**Table of gallium vacancies with computed maximum gap near the Fermi level and maximum shift of a host atom**

Here we have 6 gallium vacancies. Their maximum gap near the Fermi level and maximum shift of a host atom were computed with r2SCAN+D3(BJ), using the unnamed code.

| crystal | crystal structure | defect | max. gap near the Fermi level (eV) | max. shift of a host atom (Å) |
|---|---|---|---|---|
| GaIn3Se3S | P3m1 | Ga vacancy, cell of 31 atoms | 0.5 | 1.14 |
| Ga3AsN2 | Cmc2_1 | Ga vacancy (3-fold site), cell of 35 atoms | 0.7 | 0.71 |
| Ga2TeSe | P6_3mc | Ga vacancy (next to 1 Ga and 3 Se), cell of 71 atoms | 0.7 | 0.96 |
| Ga8Se5S3 | P3m1 | Ga vacancy (site 1 of 8), cell of 47 atoms | 1.2 | 0.56 |
| Al2GaInN4 | I-4 | Ga vacancy, cell of 39 atoms | 1.4 | 0.26 |
| CaGa2O4 | spinel | Ga vacancy, cell of 27 atoms | 2.9 | 0.31 |

The maximum gap near the Fermi level and the maximum shift of a host atom tend to move in opposite directions: where the maximum gap near the Fermi level is larger, the maximum shift of a host atom is mostly smaller. Look at the Ga vacancy in CaGa2O4 and the Ga vacancy in Al2GaInN4 to see that the rule is not strict: the Ga vacancy in CaGa2O4 has a larger maximum gap near the Fermi level (2.9 eV against 1.4 eV), but a larger maximum shift of a host atom (0.31 Å against 0.26 Å). At one end of the maximum shift of a host atom range we find the Ga vacancy in GaIn3Se3S with 1.14 Å, and at the other end the Ga vacancy in Al2GaInN4 with 0.26 Å. Averaged over the 3 crystals that contain selenium, the maximum shift of a host atom is 0.89 Å, compared with 0.43 Å for the rest.